Table of Fermi velocity and volume per atom for crystals of space group R-3m

This data set lists the Fermi velocity and volume per atom of 17 crystals of space group R-3m. All values were calculated with PBEsol in VASP 6.6.1.

| crystal | mean Fermi velocity (×10⁵ m/s) | volume per atom (Å³) |
|---|---|---|
| B2PN | 10.1 | 7.6 |
| CoCu2Ag | 4.2 | 12.6 |
| In2CO | 5.0 | 13.5 |
| Al3Ru | 7.4 | 15.1 |
| TiZn | 3.7 | 15.1 |
| LaCo2Si | 2.4 | 16.7 |
| Au | 12.7 | 17.0 |
| HfCu | 3.3 | 17.3 |
| HfW | 4.8 | 18.2 |
| HfTa | 5.1 | 19.6 |
| BeSnSe2 | 5.4 | 19.9 |
| Sc2GeSe | 5.1 | 20.1 |
| Ag2TeSe | 8.0 | 21.6 |
| La2CCl | 5.0 | 22.7 |
| SmLuTe2 | 1.1 | 28.8 |
| SrZrSb2 | 6.0 | 29.1 |
| La2BiSb | 5.1 | 34.4 |

At 34.4 Å³, the volume per atom of La2BiSb is the largest in the table, whereas that of B2PN, at 7.6 Å³, is the smallest. Sorting by Fermi velocity does not bring the values of volume per atom into any recognisable order.